For 16 crystals of three elements, the table reports the minimum optical phonon frequency, formation energy, maximum zone-centre phonon frequency without LO shift and volume per atom as calculated with PET-OMAD-S in UPET.

| crystal | min. optical phonon at Γ (cm⁻¹) | formation energy (eV/atom) | max. phonon at Γ, no LO shift (cm⁻¹) | volume per atom (Å³) |
|---|---|---|---|---|
| In7SbAs6 (I-4m2) | 31 | -0.173 | 220 | 29.121 |
| K2Bi4S7 (C2/c) | 24 | -0.601 | 311 | 28.310 |
| Na2InPb (F-43m) | 70 | -0.138 | 149 | 27.153 |
| AlSb3P4 (P-4m2) | -66 | 0.240 | 414 | 25.265 |
| Lu2Mg9Sc (P-3m1) | 41 | 0.009 | 242 | 23.324 |
| ZrSi4Ge5 (I-4m2) | 38 | 0.129 | 392 | 22.463 |
| Sc2GeS4 (I-4m2) | 59 | -1.420 | 312 | 19.921 |
| Zr3WSi2 (Fmm2) | 107 | -0.658 | 374 | 17.412 |
| Cu3AsP (P-6m2) | -119 | 0.204 | 426 | 16.715 |
| Ti3NbAl4 (P4/mmm) | 162 | -0.386 | 319 | 15.914 |
| Ti2HgN2 (P4mm) | -30 | -0.968 | 657 | 15.872 |
| HfTaSi4 (Amm2) | 98 | -0.534 | 446 | 15.214 |
| Ta2MoSi6 (C222) | 129 | -0.562 | 411 | 13.962 |
| AlCuW (Imma) | 87 | -0.084 | 544 | 13.227 |
| YScN2 (P2/m) | 122 | -1.931 | 629 | 12.733 |
| Si7SnC8 (F-43m) | 149 | -0.074 | 817 | 10.994 |

In most pairs of crystals, the one with the higher maximum zone-centre phonon frequency without LO shift has the smaller volume per atom. One exception involves AlSb3P4 and Ti3NbAl4. The maximum zone-centre phonon frequency without LO shift of AlSb3P4 (414 cm⁻¹) exceeds that of Ti3NbAl4 (319 cm⁻¹), while its volume per atom (25.265 Å³) is larger than that of Ti3NbAl4 (15.914 Å³).

In the phonon table, a minus sign denotes an imaginary frequency. The presence of one means that the structure does not remain stable in this form.